Density of states near the Fermi level, formation energy and mean nearest-neighbour distance of crystals that contain scandium: calculated values

We calculated the density of states near the Fermi level, formation energy and mean nearest-neighbour distance of 12 crystals that contain scandium using PBEsol as implemented in SIESTA. The table below collects the values. No calculation was needed for the mean atomic mass, which followed from each formula.

```
crystal   structure  DOS within 0.2 eV of the Fermi level (states/eV per atom)  formation energy (eV/atom)  mean nearest-neighbour distance (Å)  mean atomic mass (u)
ScB2         P6/mmm                                                      0.304                      -0.956                                2.043                  22.2
Sc2TiN3       P-3m1                                                      0.222                      -2.298                                2.171                  30.0
Sc3AlO        Pm-3m                                                      0.635                      -1.590                                2.355                  35.6
Sc2ZrN3       P-3m1                                                      0.170                      -2.327                                2.245                  37.2
Sc2ZnSi      P4/mmm                                                      0.646                      -0.499                                2.828                  45.8
ScAs       P6_3/mmc                                                      0.069                      -1.184                                2.659                  59.9
ScAs      NiAs type                                                      0.184                      -1.367                                2.743                  59.9
ScIn3    Cu3Au type                                                      0.486                      -0.370                                3.154                  97.4
ScHfSn       P4/nmm                                                      0.670                      -0.538                                2.973                 114.1
MgScAu2     Heusler                                                      0.509                      -0.802                                2.862                 115.8
La2ScHf        Pmm2                                                      1.791                       0.243                                3.342                 125.3
ScInAu2     Heusler                                                      0.443                      -0.688                                2.901                 138.4
```

Where the density of states near the Fermi level was higher, the formation energy was usually higher too. One exception was Sc2TiN3 compared with ScAs (P6_3/mmc). Its density of states near the Fermi level was higher, at 0.222 states/eV per atom versus 0.069 states/eV per atom, but its formation energy, at -2.298 eV/atom, was lower than the -1.184 eV/atom of ScAs (P6_3/mmc). Sc3AlO and ScB2 likewise went against the trend. With 0.635 states/eV per atom, Sc3AlO had a higher density of states near the Fermi level than ScB2 with 0.304 states/eV per atom, while the formation energy of Sc3AlO, -1.590 eV/atom, was lower than that of ScB2, -0.956 eV/atom. The highest density of states near the Fermi level belonged to La2ScHf (1.791 states/eV per atom), the lowest to ScAs (P6_3/mmc) (0.069 states/eV per atom). The density of states near the Fermi level hardly separated Sc3AlO from Sc2ZnSi (0.635 states/eV per atom against 0.646 states/eV per atom). The formation energy did, at -1.590 eV/atom against -0.499 eV/atom.